### Calculated net spin moment per atom, density of states near the Fermi level and work function of films that contain oxygen

This exercise uses 10 films that contain oxygen. Their net spin moment per atom, density of states near the Fermi level and work function come from calculations with r2SCAN in the unnamed plane-wave code. All structures were first relaxed. This was done with PBEsol.

| crystal | crystal structure | film | net moment per atom (μB) | DOS within 0.2 eV of the Fermi level (states/eV per atom) | work function (eV) |
|---|---|---|---|---|---|
| VInO3(001) | Pnma | 10.4 Å | 0.300 | 0.3 | 4.149 |
| Nb2VWO8(010) | Cmm2 | 6.8 Å | 0.252 | 0.3 | 4.958 |
| Sr2VO4(001) | I4/mmm | 6.3 Å | 0.140 | 0.4 | 1.960 |
| V5Se2O8(100) | – | 11 Å, Se at the surface | 0.383 | 0.4 | 5.423 |
| TiNbO4(100) | I-4m2 | 5.9 Å | 0.040 | 0.3 | 3.451 |
| Sr2HfRuO6(100) | I4/m | 11.2 Å | 0.200 | 0.2 | 4.282 |
| VWO4(100) | Cmmm | 13.2 Å | 0.292 | 0.3 | 4.716 |
| MgZnCuO3(11-20) | P3m1 | 9.6 Å | 0.167 | 0.2 | 5.010 |
| V2SO3(100) | – | 9 Å, S at the surface | 0.343 | 0.3 | 6.107 |
| NbVO4(110) | I4_1md | 9.4 Å | 0.333 | 0.2 | 5.748 |

Of all the crystals, V5Se2O8(100) has the largest net spin moment per atom. It is 0.383 μB. At the other end stands TiNbO4(100), with 0.040 μB. There is a trend. A larger net spin moment per atom tends to go with a larger work function.

The trend has exceptions. One is VInO3(001). Its net spin moment per atom is 0.300 μB, above the 0.167 μB of MgZnCuO3(11-20). But its work function, 4.149 eV, is smaller than the 5.010 eV of MgZnCuO3(11-20). The mean net spin moment per atom is 0.292 μB for the 7 crystals that contain vanadium. For the others it is 0.136 μB.